## Calculated change in volume per atom and distance to the site's neighbours of selenium-doped crystals that contain phosphorus

For 6 selenium-doped crystals that contain phosphorus, the change in volume per atom and distance to the site's neighbours were calculated with PBEsol in Quantum ESPRESSO and are given in the table.

```
crystal,crystal structure,defect,change in volume (%),mean distance to neighbours (Å)
Ga4PN3,P-43m,"Se-doped, cell of 32 atoms",0.84,2.355
Al2PN,R3m,"Se-doped, −1.5% biaxial strain in the (0001) plane, cell of 28 atoms",0.20,2.377
AlP,Imm2,"Se-doped, −1% biaxial strain in the (110) plane, cell of 32 atoms",0.41,2.521
Al4As3P,R3m,"Se-doped, cell of 32 atoms",0.53,2.547
NbP,Imm2,"Se-doped, +0.75% biaxial strain in the (100) plane, cell of 36 atoms",0.19,2.575
In3AsP2,P3m1,"Se-doped, cell of 24 atoms",2.29,2.734
```

The largest distance to the site's neighbours in the table belongs to Se-doped In3AsP2 (2.734 Å), the smallest to Se-doped Ga4PN3 (2.355 Å). No clear link between change in volume per atom and distance to the site's neighbours appears here.